A table of lattice parameter c, minimum direct gap, density and mean nearest-neighbour distance for crystals with the rutile structure that contain fluorine

I ran PBE calculations in CP2K 2026.2 for 7 crystals with the rutile structure that contain fluorine, and the table below gives the lattice parameter c, minimum direct gap, density and mean nearest-neighbour distance that came out of them.

| crystal | c (Å) | minimum direct gap (eV) | density (g/cm³) | mean nearest-neighbour distance (Å) |
|---|---|---|---|---|
| CoF2 | 3.23 | 0.867 | 4.4 | 2.0341 |
| CaF2 | 3.62 | 6.647 | 2.6 | 2.2839 |
| SnF2 | 3.91 | 2.937 | 4.3 | 2.4222 |
| MnF2 | 3.34 | 2.470 | 3.8 | 2.1218 |
| CdF2 | 3.58 | 2.891 | 5.1 | 2.2642 |
| ZnF2 | 3.19 | 3.423 | 4.7 | 2.0679 |
| NiF2 | 3.12 | 1.598 | 4.6 | 2.0267 |

The minimum direct gap ranges from 0.867 eV for CoF2 up to 6.647 eV for CaF2. The mean nearest-neighbour distance and the minimum direct gap broadly go together here, so that a larger mean nearest-neighbour distance usually comes with a larger minimum direct gap. CdF2 and ZnF2 go against the trend. With a mean nearest-neighbour distance of 2.2642 Å, CdF2 lies above ZnF2 at 2.0679 Å, while its minimum direct gap is smaller, at 2.891 eV against 3.423 eV.